For 9 manganese-doped crystals that contain silicon, maximum atomic spin moment and density of states near the Fermi level were calculated with r2SCAN in the unnamed code and are tabulated below. The underlying crystal structures were obtained by relaxation with PBE.

| crystal | crystal structure | defect | max. spin moment of an atom (μB) | DOS within 0.4 eV of the Fermi level (states/eV per atom) |
|---|---|---|---|---|
| SiGe6C | P3m1 | Mn-doped, cell of 32 atoms | 3.49 | 0.1 |
| Zr2HfTiSi4 | Pm | Mn-doped, cell of 32 atoms | 3.47 | 0.3 |
| TiNbSiGe | Cm | Mn-doped, cell of 32 atoms | 3.31 | 0.4 |
| TiSi | Cmmm | Mn-doped, cell of 32 atoms | 3.10 | 0.6 |
| TiVSi4 | Amm2 | Mn-doped, cell of 36 atoms | 2.63 | 0.4 |
| CoNiSi3Ge | R3m | Mn-doped, cell of 24 atoms | 1.75 | 0.3 |
| Pt3IrSi4 | Pm | Mn-doped, cell of 32 atoms | 1.74 | 0.2 |
| CoPtSi2 | Pmc2_1 | Mn-doped, cell of 32 atoms | 1.59 | 0.3 |
| V3Co2NiSi3 | P3m1 | Mn-doped, cell of 36 atoms | 0.74 | 0.4 |

The maximum atomic spin moment is largest for Mn-doped SiGe6C, at 3.49 μB, and smallest for Mn-doped V3Co2NiSi3, at 0.74 μB. Sorting by maximum atomic spin moment reveals no consistent pattern in the density of states near the Fermi level. The mean maximum atomic spin moment is 1.36 μB for the 3 crystals that contain cobalt and 2.96 μB for all others.